The table below holds formation energy and band gap for 10 crystals that contain mercury. All values were calculated with r2SCAN using GPAW.

| crystal | formation energy (eV/atom) | band gap (eV) |
|---|---|---|
| GaHgRe2 (P4/mmm) | 0.71 | 0.00 |
| HgTe (rock salt) | -0.08 | 0.00 |
| CdCu4HgSn2Te8 (Amm2) | -0.24 | 0.00 |
| KHg2 (Imma) | -0.29 | 0.00 |
| Na4Li8HgPb3 (Pm-3m) | -0.31 | 0.00 |
| AlInHgTe2S2 (C2) | -0.63 | 1.20 |
| Cd2HgS3 (P3m1) | -0.63 | 0.79 |
| Cd4HgSe5 (P6_3mc) | -0.66 | 0.58 |
| Cd5HgS6 (Cm) | -0.72 | 1.19 |
| Mg2Hg2SeS3 (P3m1) | -0.91 | 0.97 |

In most rows a larger band gap goes with a lower formation energy. AlInHgTe2S2 vs Mg2Hg2SeS3: the band gap of AlInHgTe2S2 is larger (1.20 eV vs 0.97 eV), its formation energy higher (-0.63 eV/atom vs -0.91 eV/atom). Contrary to the trend.